Calculations with PBE in SIESTA 5.4.2 give the effective hole mass and mean nearest-neighbour distance of the 15 crystals of space group Cmcm listed here.

```
crystal      hole mass (mₑ)  mean nearest-neighbour distance (Å)
CsAgCl2                 1.4                                2.822
SrLi2TaNbO7             1.6                                2.048
La3ReO8                 3.1                                2.095
CsNaCl2                 1.6                                2.936
Y3ReO8                  2.4                                2.043
Ag2SiO3                 1.2                                1.840
K2AgSb                  1.4                                3.172
CsYCdTe2Se              0.4                                2.994
InPbI3                  1.5                                3.305
K2LiSb                  1.5                                3.157
CsInCl2                 0.7                                3.141
K2CuAs                  1.8                                2.883
K2CuSb                  1.4                                3.065
AsPO4                   0.6                                1.659
NaMgVO4                 2.5                                1.845
```

Of the crystals in the table, InPbI3 has the largest mean nearest-neighbour distance at 3.305 Å, and AsPO4 has the smallest, at 1.659 Å. Knowing the mean nearest-neighbour distance of a crystal in this table says little about its effective hole mass. CsNaCl2 and CsYCdTe2Se have nearly the same mean nearest-neighbour distance (2.936 Å and 2.994 Å) but clearly different values of the effective hole mass: 1.6 mₑ and 0.4 mₑ.